# Computed elastic constant C12, Young's modulus and elastic constant C11 for crystals of space group R3m that contain oxygen

The table lists the elastic constant C12, Young's modulus and elastic constant C11 of 13 crystals of space group R3m that contain oxygen, calculated with MACE-MPA-0 in MACE.

| crystal | C12 (GPa) | Young's modulus (GPa) | C11 (GPa) |
|---|---|---|---|
| TaNb3CO3 | 222 | 203.2 | 417 |
| ZrHfNO | 171 | 190.3 | 311 |
| ZrHfCO | 149 | 269.6 | 368 |
| GaInO3 | 138 | 175.8 | 245 |
| MgSc2O4 | 138 | 140.8 | 222 |
| MgGa4CdO8 | 122 | 149.9 | 252 |
| AlCuO2 | 110 | 89.6 | 203 |
| Mg3Cu4O7 | 107 | 67.8 | 180 |
| Zr3Hf2Pb5O15 | 96 | 142.7 | 227 |
| Zn6CdO7 | 90 | 97.2 | 179 |
| Ca2Zn2CdO5 | 72 | 52.8 | 126 |
| MgCd4O5 | 68 | 57.8 | 120 |
| BaTiO3 | 67 | 126.9 | 231 |

Young's modulus and elastic constant C11 are positively correlated in this set: crystals whose Young's modulus is higher mostly have a higher elastic constant C11. This does not apply to every pair. ZrHfCO has a higher Young's modulus than TaNb3CO3 (269.6 GPa and 203.2 GPa) and nevertheless a lower elastic constant C11 (368 GPa and 417 GPa).